Calculated formation energy and effective hole mass for crystals that contain hafnium

We look at 10 crystals that contain hafnium. Their formation energy and effective hole mass were calculated with PBEsol. The code was CP2K 2026.2. Unlike the other columns, the mean atomic mass is not computed. The formula gives it.

```
crystal      structure  formation energy (eV/atom)  mean atomic mass (u)  hole mass (mₑ)
ZrHfPb2O6         P4mm                       -2.63                  78.0            0.51
La2HfPbO6          R-3                       -2.96                  76.0            0.90
HfGeN2             R3m                       -0.64                  69.8            0.49
La4ZrHf2O12        R-3                       -3.57                  62.9            1.10
RbScHf2O6       P4/mmm                       -3.13                  58.3            1.80
HfSiC2            P3m1                       -0.10                  57.6            1.05
NaLaZrHfO6          Cm                       -3.31                  52.8            1.85
HfGeO4            Cmmm                       -2.60                  52.5            1.64
BaHfAl2O6       P4/mmm                       -2.96                  46.6            1.97
CaHfAl2O6         Pmma                       -3.19                  36.9            1.10
```

There is a tendency here. A larger effective hole mass mostly means a lower mean atomic mass. Compare NaLaZrHfO6 with CaHfAl2O6. NaLaZrHfO6 has the larger effective hole mass: 1.85 mₑ against 1.10 mₑ. Its mean atomic mass is higher, though: 52.8 u against 36.9 u. The largest effective hole mass in the table belongs to BaHfAl2O6. The smallest belongs to HfGeN2.